### Calculated densities of states near the Fermi level for crystals that contain silicon

Calculations with WC in FLEUR MaX-R8.1 provide the densities of states near the Fermi level of the 8 crystals that contain silicon compiled below. Before these calculations, all structures were relaxed with PBEsol. The column for mean atomic mass is derived from the formula and does not depend on the calculations.

| crystal | mean atomic mass (u) | DOS within 0.2 eV of the Fermi level (states/eV per atom) |
|---|---|---|
| MoSi2 (I4/mmm) | 51 | 0.1 |
| CoNiPt2Si4 (Pm) | 78 | 0.3 |
| CoSi2 (fluorite) | 38 | 0.3 |
| CoPdSi2 (P2_1) | 55 | 0.4 |
| CaSi2 (P6/mmm) | 32 | 0.5 |
| HfTiSiGe (Pmmm) | 82 | 0.5 |
| Ta2Si (I4/mcm) | 130 | 0.6 |
| Ti6SiSnB (P-6) | 49 | 0.6 |

No clear relation between density of states near the Fermi level and mean atomic mass is apparent in this table.